For each of 11 niobium vacancies, the table gives maximum shift of a host atom and defect formation energy. Values are results of PET-MAD-S 1.6 calculations carried out with UPET 0.3.1.

```
crystal    crystal structure                                                defect  max. shift of a host atom (Å)  defect formation energy (eV)
YNbNi2Sn2                R3m                          Nb vacancy, cell of 23 atoms                          1.716                           2.7
Nb3Bi                  Pm-3n                          Nb vacancy, cell of 31 atoms                          0.122                           1.9
Nb3Ru                 P4/mmm  Nb vacancy (next to 4 Nb and 4 Ru), cell of 31 atoms                          0.068                           2.6
NbSF2                 P4/mmm                          Nb vacancy, cell of 31 atoms                          2.250                           0.9
ZrNbCN                  P3m1                          Nb vacancy, cell of 35 atoms                          0.141                           5.5
NbVC                    P3m1                          Nb vacancy, cell of 26 atoms                          0.057                           4.0
Nb5Si3              P6_3/mcm            Nb vacancy (8-fold site), cell of 31 atoms                          0.114                           1.0
TaNb2N3                P-6m2                          Nb vacancy, cell of 23 atoms                          0.109                           3.0
TiNbB2                  Amm2                          Nb vacancy, cell of 27 atoms                          0.109                           4.9
NbSiC2                  P3m1            Nb vacancy (site 1 of 3), cell of 47 atoms                          0.168                           4.6
Nb5C2N3                P-6m2            Nb vacancy (next to 6 C), cell of 39 atoms                          0.213                           5.4
```

The maximum shift of a host atom and the defect formation energy show no consistent trend with respect to each other here. In this table the maximum shift of a host atom is largest for the Nb vacancy in NbSF2 and smallest for the Nb vacancy in NbVC, with values of 2.250 Å and 0.057 Å. Only neutral defects are considered. Atoms are exchanged with the pure elements.